We calculated bulk modulus, shear modulus and volume per atom for 15 crystals of space group Pm that contain phosphorus. The method was MACE-MPA-0, and the program was MACE.

```
crystal        bulk modulus (GPa)  shear modulus (GPa)  volume per atom (Å³)
VCo4W3P4                      257               109.69                 11.83
Mn3Co4WP4                     142               100.61                 11.42
AlGa3P2N2                      85                44.37                 15.50
Al3Ga2InP6                     86                41.14                 21.74
Al2GaInP2N2                   102                39.06                 16.22
Al3GaInAs2P3                   82                37.26                 22.88
Ga6SbAs2P3                     68                36.05                 23.09
Al6As4PN                       84                33.97                 20.41
Al2GaIn2As2P3                  74                32.65                 24.09
Al4Sb2AsP                      66                30.45                 25.51
Ga3In5Sb4P4                    53                23.18                 28.82
In6As5P                        55                21.81                 29.15
In3SbAsP                       50                19.55                 30.64
GaIn3Sb3P                      46                19.48                 32.04
AlSb3As2P2                     42                15.10                 24.53
```

Crystals with a higher bulk modulus mostly have a smaller volume per atom. The tendency does not hold for In6As5P and AlSb3As2P2. In6As5P has a higher bulk modulus (55 GPa vs. 42 GPa). Its volume per atom is nonetheless larger (29.15 Å³ vs. 24.53 Å³). The largest volume per atom belongs to GaIn3Sb3P. The smallest belongs to Mn3Co4WP4.